Point defects in crystals that contain germanium: defect formation energy and outward shift of the neighbours

Calculations with PBE in GPAW 26.7.0 supply the defect formation energy and outward shift of the neighbours of the 10 point defects in crystals that contain germanium shown below.

| crystal | crystal structure | defect | defect formation energy (eV) | mean outward shift of neighbours (Å) |
|---|---|---|---|---|
| Si7Ge5 | P3m1 | Ge-on-Si antisite (site 4 of 7), cell of 48 atoms | -0.07 | 0.038 |
| Si3Ge4Sn | Amm2 | Sn vacancy, cell of 31 atoms | 1.76 | -0.323 |
| Ge5Sn3 | P3m1 | Sn vacancy (site 1 of 3), cell of 31 atoms | 2.10 | -0.338 |
| SiGe3 | P3m1 | Si vacancy (site 2 of 2), cell of 31 atoms | 2.20 | -0.108 |
| Ru4Si3Ge | R3 | Ge vacancy, cell of 31 atoms | 2.23 | -0.067 |
| Si3Ge5 | P-43m | Ge vacancy (next to 4 Ge), cell of 31 atoms | 2.73 | -0.169 |
| Si3Ge3N8 | R3 | N vacancy (next to 2 Ge and 1 Si), cell of 27 atoms | 2.91 | -0.098 |
| SiGe | wurtzite | Ge vacancy, cell of 47 atoms | 3.29 | -0.411 |
| Si3Ge | P3m1 | Si vacancy (site 8 of 9), cell of 35 atoms | 3.45 | -0.215 |
| Ge2N2O | Cmc2_1 | Ge vacancy, cell of 29 atoms | 9.50 | 0.037 |

The values of defect formation energy lie between -0.07 eV, found for the Ge-on-Si antisite in Si7Ge5, and 9.50 eV, found for the Ge vacancy in Ge2N2O. Within this set of crystals, the outward shift of the neighbours shows no evident dependence on the defect formation energy.